Calculated with PBEsol in VASP 6.6.1: band gap, density and effective hole mass for 17 crystals that contain phosphorus. These results do not tell whether every crystal here can be made, and some exist only on paper.

\begin{tabular}{lrrrr}
\hline
crystal & structure & band gap (eV) & density (g/cm³) & hole mass (mₑ) \\
\hline
GaIn6P7 & R3 & 0.698 & 4.712 & 0.13 \\
AlGaIn5BP8 & Pm & 0.453 & 4.369 & 0.17 \\
AlGaIn3AsP4 & Cm & 0.841 & 4.488 & 0.17 \\
Al4Ga3As5P2 & Cm & 1.318 & 4.051 & 0.20 \\
InSiP & R3m & 0.770 & 4.104 & 0.21 \\
Ca6AsPN2 & P4/mmm & 0.653 & 3.013 & 0.21 \\
Ga5In3P8 & Pm & 1.049 & 4.449 & 0.22 \\
AlIn3P4 & P-43m & 1.193 & 4.279 & 0.22 \\
Al2GaIn4P7 & R3m & 0.833 & 4.098 & 0.22 \\
Al4As3P & Pc & 1.304 & 3.389 & 0.26 \\
Al5As4P & R3m & 1.271 & 3.450 & 0.26 \\
B8P3N5 & Cm & 0.978 & 3.263 & 0.32 \\
ScNiP & half-Heusler & 0.585 & 5.046 & 0.33 \\
Mg3SiGe2P3N3 & P31m & 1.419 & 3.225 & 0.35 \\
Li4Si2PN3 & Amm2 & 0.528 & 1.608 & 0.90 \\
K10Au2As3P & P3m1 & 0.414 & 3.260 & 2.46 \\
AgPO3 & R3m & 1.088 & 4.590 & 3.32 \\
\hline
\end{tabular}

Sorting by effective hole mass gives no clear trend in band gap. Band gap spans from 0.414 eV for K10Au2As3P to 1.419 eV for Mg3SiGe2P3N3.